Table of point defects in crystals that contain sulfur with computed distance to the site's neighbours, change in volume per atom and maximum atomic spin moment

The table below lists distance to the site's neighbours, change in volume per atom and maximum atomic spin moment for 7 point defects in crystals that contain sulfur, all calculated with r2SCAN+D3(BJ) in VASP.

| crystal | crystal structure | defect | mean distance to neighbours (Å) | change in volume (%) | max. spin moment of an atom (μB) |
|---|---|---|---|---|---|
| BiSBr | Pnma | Cd-doped, cell of 24 atoms | 2.7699 | −0.89 | 0.4 |
| W2Se3S | P3m1 | Bi-doped, cell of 24 atoms | 2.6928 | 5.46 | 0.2 |
| In2SeS | P6_3mc | P-doped, cell of 32 atoms | 2.5062 | −0.10 | 0.2 |
| VWSe2S2 | P3m1 | 12.5% P | 2.3229 | −0.30 | 1.1 |
| PtS2 | CdI2 type | 16.7% V | 2.4010 | −1.00 | 1.5 |
| Al8Se7S | Pm | I-doped, cell of 32 atoms | 2.8319 | 1.31 | 0.1 |
| WMoSe2S2 | P-6m2 | 11.1% Fe | 2.3209 | −0.20 | 1.9 |

At one end of the distance to the site's neighbours range we find I-doped Al8Se7S with 2.8319 Å, and at the other end WMoSe2S2 with 11.1% Fe with 2.3209 Å. There is a clear tendency in the table for a larger distance to the site's neighbours to come with a smaller maximum atomic spin moment. The tendency does not hold for Cd-doped BiSBr compared with P-doped In2SeS. Although the distance to the site's neighbours of Cd-doped BiSBr is larger, at 2.7699 Å against 2.5062 Å, its maximum atomic spin moment of 0.4 μB is larger than the 0.2 μB of P-doped In2SeS. With distances to the site's neighbours of 2.3229 Å and 2.3209 Å, VWSe2S2 with 12.5% P and WMoSe2S2 with 11.1% Fe are almost alike in this respect, yet their maximum atomic spin moments differ clearly (1.1 μB and 1.9 μB). Averaged over the 3 crystals that contain tungsten, the distance to the site's neighbours is 2.4455 Å, compared with 2.6273 Å for the rest.